## How crystals of space group Pmc2_1 that contain silicon differ in lattice parameter c, Poisson's ratio and transverse speed of sound

Collected below are 13 crystals of space group Pmc2_1 that contain silicon and their lattice parameter c, Poisson's ratio and transverse speed of sound, each value the result of a PET-OMat-S calculation in UPET.

<table>
<tr><th>crystal</th><th>c (Å)</th><th>Poisson's ratio</th><th>transverse speed of sound (km/s)</th></tr>
<tr><td>PdPtSi2</td><td>5.60</td><td>0.330</td><td>2.50</td></tr>
<tr><td>HfPdSi2</td><td>7.17</td><td>0.359</td><td>2.14</td></tr>
<tr><td>TiWSi2</td><td>6.11</td><td>0.290</td><td>3.33</td></tr>
<tr><td>NiRuSi2</td><td>5.59</td><td>0.273</td><td>3.84</td></tr>
<tr><td>ZrHfMo2Si2</td><td>6.96</td><td>0.248</td><td>3.55</td></tr>
<tr><td>NiPdPtSi</td><td>5.59</td><td>0.382</td><td>1.96</td></tr>
<tr><td>NiPtSiGe</td><td>5.50</td><td>0.330</td><td>2.38</td></tr>
<tr><td>CoIrSi2</td><td>5.52</td><td>0.285</td><td>3.20</td></tr>
<tr><td>CoPtSi2</td><td>5.34</td><td>0.303</td><td>2.94</td></tr>
<tr><td>TaPt2Si3</td><td>5.58</td><td>0.301</td><td>2.59</td></tr>
<tr><td>CoNiSiGe</td><td>5.32</td><td>0.311</td><td>3.12</td></tr>
<tr><td>ZrTaSi2</td><td>6.75</td><td>0.246</td><td>3.49</td></tr>
<tr><td>TiIrSi2</td><td>6.38</td><td>0.360</td><td>2.49</td></tr>
</table>

As for Poisson's ratio and lattice parameter c, the table gives no sign that one tracks the other. HfPdSi2 tops the list for lattice parameter c with 7.17 Å, while CoNiSiGe comes last with 5.32 Å.